Listed below are 6 elemental crystals together with their volume per atom and minimum direct gap. The values come from PBEsol calculations performed in SIESTA.

\begin{tabular}{lrrr}
\hline
crystal & structure & volume per atom (Å³) & minimum direct gap (eV) \\
\hline
Se & P3\_121 & 24.43 & 0.283 \\
C & diamond & 5.73 & 5.604 \\
Si & I4/mmm & 21.49 & 0.329 \\
C & Ia-3 & 5.60 & 2.271 \\
Si & diamond & 20.25 & 2.490 \\
Si & Cmcm & 21.83 & 0.515 \\
\hline
\end{tabular}

A larger minimum direct gap usually goes with a smaller volume per atom in this table. One departure concerns C (diamond) and C (Ia-3). The minimum direct gap is 5.604 eV for C (diamond) and 2.271 eV for C (Ia-3), while the volume per atom is 5.73 Å³ and 5.60 Å³ respectively, so the volume per atom of C (diamond) is larger despite the larger minimum direct gap. Averaged over the 3 crystals that contain silicon, the volume per atom is 21.19 Å³. The remaining crystals average 11.92 Å³.